**Transverse speeds of sound in a set of crystals that contain tin**

Below are the transverse speeds of sound of 7 crystals that contain tin. We calculated them with PBE+D3(BJ), using the unnamed plane-wave code. One column is different: the mean atomic mass is taken from the formula, not from the calculations.

| crystal | mean atomic mass (u) | transverse speed of sound (km/s) |
|---|---|---|
| PtSn2 (P-3m1) | 144.2 | 1.43 |
| ZnSnO2 (Pm) | 54.0 | 1.76 |
| ZnCdSn2O6 (R3) | 51.1 | 2.49 |
| SnSb2O6 (R3) | 50.9 | 1.75 |
| MgSnO2 (Pm) | 43.8 | 2.15 |
| ZnSnF6 (Pm) | 37.3 | 1.85 |
| Mg2SiSnO6 (R3) | 29.1 | 4.46 |

On the whole, a crystal with a higher mean atomic mass has a lower transverse speed of sound. This is a tendency, not a law. ZnCdSn2O6 is an exception. Its mean atomic mass is higher than that of ZnSnF6 (51.1 u against 37.3 u). Yet its transverse speed of sound is higher: 2.49 km/s against 1.85 km/s. Mg2SiSnO6 has the highest transverse speed of sound in the table, at 4.46 km/s. PtSn2 has the lowest transverse speed of sound, at 1.43 km/s.